# Calculated mean nearest-neighbour distance, maximum zone-centre phonon frequency without LO shift and minimum optical phonon frequency for crystals that contain selenium

This record gives calculated mean nearest-neighbour distance, maximum zone-centre phonon frequency without LO shift and minimum optical phonon frequency for 9 crystals that contain selenium. The calculations were run in UPET with PET-OMat-S.

```
crystal      structure  mean nearest-neighbour distance (Å)  max. phonon at Γ, no LO shift (cm⁻¹)  min. optical phonon at Γ (cm⁻¹)
MgHg5Te3Se3       P3m1                                 2.75                                   230                             15.0
Li2NbVSe6         P4/m                                 2.58                                   223                           -151.0
Li6SeS2         I4/mmm                                 2.50                                   467                            115.3
TaAlSe2O2         Cmmm                                 2.20                                   569                           -165.2
Zn2Pb2Se3S          Pm                                 2.63                                   245                             25.6
La4Se3S          Pm-3m                                 3.03                                   201                             60.8
Mg3HgSe2S2        Pmm2                                 2.53                                   329                             36.0
Cd5Se4S            R3m                                 2.65                                   258                             24.8
MgHg2Te2Se        Imm2                                 2.76                                   250                             19.3
```

In most cases, the crystals with the larger mean nearest-neighbour distance showed the lower maximum zone-centre phonon frequency without LO shift. The trend did not hold for MgHg2Te2Se compared with Li2NbVSe6. Although MgHg2Te2Se had the larger mean nearest-neighbour distance (2.76 Å versus 2.58 Å), its maximum zone-centre phonon frequency without LO shift (250 cm⁻¹) was higher than that of Li2NbVSe6 (223 cm⁻¹). The maximum zone-centre phonon frequency without LO shift ranged from 201 cm⁻¹ for La4Se3S to 569 cm⁻¹ for TaAlSe2O2. For the phonon data in the table, a negative sign marked an imaginary frequency. A structure with such a mode was not stable in this form.